## Calculated maximum shift of a host atom, outward shift of the neighbours and density of states near the Fermi level of point defects in crystals that contain fluorine

The table below lists maximum shift of a host atom, outward shift of the neighbours and density of states near the Fermi level for 9 point defects in crystals that contain fluorine. All values were calculated with r2SCAN in the unnamed code.

| crystal | crystal structure | defect | max. shift of a host atom (Å) | mean outward shift of neighbours (Å) | DOS within 0.4 eV of the Fermi level (states/eV per atom) |
|---|---|---|---|---|---|
| Ag2F | CdI2 type | F vacancy, cell of 26 atoms | 0.045 | -0.04 | 0.1 |
| CsAgF3 | I4/mcm | Cs vacancy, cell of 29 atoms | 0.099 | 0.03 | 0.2 |
| Sr2Fe2Se2OF2 | I4/mmm | Sr vacancy, cell of 35 atoms | 0.239 | 0.23 | 0.2 |
| NbFeF6 | Fm-3m | Nb vacancy, cell of 31 atoms | 0.245 | 0.24 | 0.2 |
| RbAgF3 | cubic perovskite | Ag vacancy, cell of 34 atoms | 0.228 | 0.21 | 0.2 |
| TiCoF6 | Fm-3m | Co vacancy, cell of 31 atoms | 0.104 | 0.10 | 0.3 |
| Ba6NO3F2 | C2/m | O vacancy (site 1 of 2), cell of 35 atoms | 0.119 | 0.10 | 0.3 |
| K2RhF6 | P-3m1 | K vacancy, cell of 26 atoms | 0.113 | 0.05 | 0.4 |
| Ta2F | Fmmm | Ta vacancy, cell of 35 atoms | 0.381 | 0.11 | 0.6 |

The outward shift of the neighbours and the maximum shift of a host atom broadly rise together: where the outward shift of the neighbours is larger, the maximum shift of a host atom is mostly larger. Compare the Sr vacancy in Sr2Fe2Se2OF2 and the Ta vacancy in Ta2F: the outward shift of the neighbours is larger for the Sr vacancy in Sr2Fe2Se2OF2 (0.23 Å against 0.11 Å), while the maximum shift of a host atom of the Sr vacancy in Sr2Fe2Se2OF2 is smaller (0.239 Å against 0.381 Å). In this set, the outward shift of the neighbours spans -0.04 Å (the F vacancy in Ag2F) to 0.24 Å (the Nb vacancy in NbFeF6).